# Germanium vacancies in crystals that contain germanium compared by maximum shift of a host atom, defect formation energy and outward shift of the neighbours

UPET calculations at the PET-OMat-S level gave the maximum shift of a host atom, defect formation energy and outward shift of the neighbours of 9 germanium vacancies in crystals that contain germanium shown in the table.

| crystal | crystal structure | defect | max. shift of a host atom (Å) | defect formation energy (eV) | mean outward shift of neighbours (Å) |
|---|---|---|---|---|---|
| MgGeSeS | R3m | Ge vacancy, cell of 27 atoms | 0.1 | 0.66 | 0.071 |
| Ge | R-3 | Ge vacancy (site 1 of 2), cell of 31 atoms | 0.6 | 1.41 | 0.019 |
| Ge7C | P3m1 | Ge vacancy (site 3 of 7), cell of 31 atoms | 0.4 | 2.20 | −0.344 |
| Si3Ge2 | R3m | Ge vacancy (next to 1 Ge and 3 Si), cell of 29 atoms | 2.2 | 2.26 | −0.612 |
| SiGe6 | C2/m | Ge vacancy (site 5 of 6), cell of 41 atoms | 0.4 | 2.41 | −0.357 |
| Si11Ge3 | Cm | Ge vacancy (site 3 of 3), cell of 55 atoms | 0.5 | 3.42 | −0.415 |
| Si5Ge | I-4m2 | Ge vacancy, cell of 29 atoms | 0.5 | 3.44 | −0.415 |
| Si3Ge3N8 | R-3m | Ge vacancy (4-fold site), cell of 27 atoms | 0.2 | 7.72 | 0.143 |
| SiGe3O8 | P2/m | Ge vacancy (site 1 of 2), cell of 47 atoms | 0.1 | 10.88 | 0.065 |

The maximum shift of a host atom and the outward shift of the neighbours tend to change in opposite directions: crystals with a larger maximum shift of a host atom mostly have a smaller outward shift of the neighbours. This does not hold for the Ge vacancy in Ge and the Ge vacancy in SiGe6: the Ge vacancy in Ge has the larger maximum shift of a host atom of the two, 0.6 Å compared with 0.4 Å, while its outward shift of the neighbours of 0.019 Å is larger than the −0.357 Å of the Ge vacancy in SiGe6. The largest outward shift of the neighbours in the table is that of the Ge vacancy in Si3Ge3N8, 0.143 Å, and the smallest is that of the Ge vacancy in Si3Ge2, −0.612 Å. Only neutral defects are considered, with energies given for exchange of atoms with the pure elements.